Table of Fermi velocity and density of states near the Fermi level for crystals that contain magnesium

We calculate the Fermi velocity and density of states near the Fermi level of 9 crystals that contain magnesium with r2SCAN in VASP, and the table below gives the results. We relax the crystal structures with PBE before these calculations. Unlike the other columns, the mean atomic mass follows directly from the formula.

| crystal | structure | mean Fermi velocity (×10⁵ m/s) | DOS within 0.2 eV of the Fermi level (states/eV per atom) | mean atomic mass (u) |
|---|---|---|---|---|
| MgB2 | P6/mmm | 8.7 | 0.22 | 15.31 |
| MgSiP2 | R-3m | 5.7 | 0.33 | 28.58 |
| MgCuO2 | P-6m2 | 2.9 | 0.45 | 29.96 |
| MgZn | CsCl type | 13.3 | 0.30 | 44.84 |
| YMg | CsCl type | 3.5 | 1.14 | 56.61 |
| MgCuPI | Pmm2 | 3.3 | 0.47 | 61.43 |
| MgPtO2 | R-3m | 1.7 | 1.21 | 62.85 |
| MgRuAs2 | R3m | 3.4 | 0.88 | 68.80 |
| MgIrAs2 | R3m | 4.9 | 0.49 | 91.59 |

In most cases, a higher Fermi velocity goes with a lower density of states near the Fermi level. YMg and MgCuO2 go against this tendency: YMg has the higher Fermi velocity (3.5 ×10⁵ m/s against 2.9 ×10⁵ m/s), yet its density of states near the Fermi level is higher, 1.14 states/eV per atom against 0.45 states/eV per atom. Of all entries, MgZn shows the highest Fermi velocity (13.3 ×10⁵ m/s) and MgPtO2 the lowest Fermi velocity (1.7 ×10⁵ m/s).